I calculated the density and lattice parameter a of 9 crystals with the zinc-blende structure with r2SCAN+D3(BJ)-ATM+SOC, using the unnamed plane-wave code, and the table lists the results. Mean atomic masses are taken from the formula of each crystal. They are not calculated results.

\begin{tabular}{lrrr}
\hline
crystal & density (g/cm³) & mean atomic mass (u) & a (Å) \\
\hline
ZnO & 5.767 & 40.69 & 4.543 \\
ZnS & 4.181 & 48.72 & 5.369 \\
ZnSe & 5.336 & 72.18 & 5.643 \\
InP & 4.755 & 72.90 & 5.884 \\
InAs & 5.599 & 94.87 & 6.083 \\
ZnTe & 5.684 & 96.49 & 6.087 \\
GaSb & 5.588 & 95.74 & 6.106 \\
AlSb & 4.243 & 74.37 & 6.152 \\
InSb & 5.649 & 118.29 & 6.528 \\
\hline
\end{tabular}

A higher mean atomic mass mostly goes with a larger lattice parameter a in this table. ZnTe has a higher mean atomic mass than AlSb (96.49 u against 74.37 u), yet its lattice parameter a is smaller: 6.087 Å against 6.152 Å. Averaged over the 4 crystals that contain zinc, the lattice parameter a comes to 5.410 Å, against 6.151 Å for the rest.